**Change in volume per atom, distance to the site's neighbours and maximum atomic spin moment for vanadium-doped crystals that contain tin**

Below you will find 7 vanadium-doped crystals that contain tin. Their change in volume per atom, distance to the site's neighbours and maximum atomic spin moment were computed with HSE06 in the unnamed plane-wave code.

| crystal | crystal structure | defect | change in volume (%) | mean distance to neighbours (Å) | max. spin moment of an atom (μB) |
|---|---|---|---|---|---|
| Sr2SnO4 | Cmce | V-doped, cell of 28 atoms | -2.549 | 1.944 | 0.849 |
| Ba2SnO4 | I4/mmm | V-doped, cell of 35 atoms | -1.627 | 1.965 | 0.852 |
| Ca2SnO4 | Pbam | V-doped, cell of 28 atoms | -2.249 | 1.992 | 0.853 |
| SrSnO3 | Imma | V-doped, cell of 30 atoms | -2.222 | 1.951 | 0.855 |
| BaAu2SnS4 | C222_1 | V-doped, cell of 32 atoms | -0.751 | 2.239 | 1.047 |
| ZnAg2SnS4 | I-42m | V-doped, cell of 32 atoms | -1.881 | 2.233 | 1.079 |
| AuSn | NiAs type | V-doped, cell of 32 atoms | -0.700 | 2.835 | 2.809 |

On the whole, a larger maximum atomic spin moment goes with a larger distance to the site's neighbours in this table. Expect some exceptions. The tendency does not hold for V-doped SrSnO3 and V-doped Ba2SnO4. The maximum atomic spin moment of V-doped SrSnO3 is 0.855 μB and that of V-doped Ba2SnO4 is 0.852 μB, but the distance to the site's neighbours of V-doped SrSnO3 (1.951 Å) is smaller than that of V-doped Ba2SnO4 (1.965 Å). Averaged over the 4 crystals that contain oxygen, the distance to the site's neighbours is 1.963 Å, compared with 2.436 Å for the rest. The largest distance to the site's neighbours in the table belongs to V-doped AuSn (2.835 Å). The smallest distance to the site's neighbours belongs to V-doped Sr2SnO4 (1.944 Å).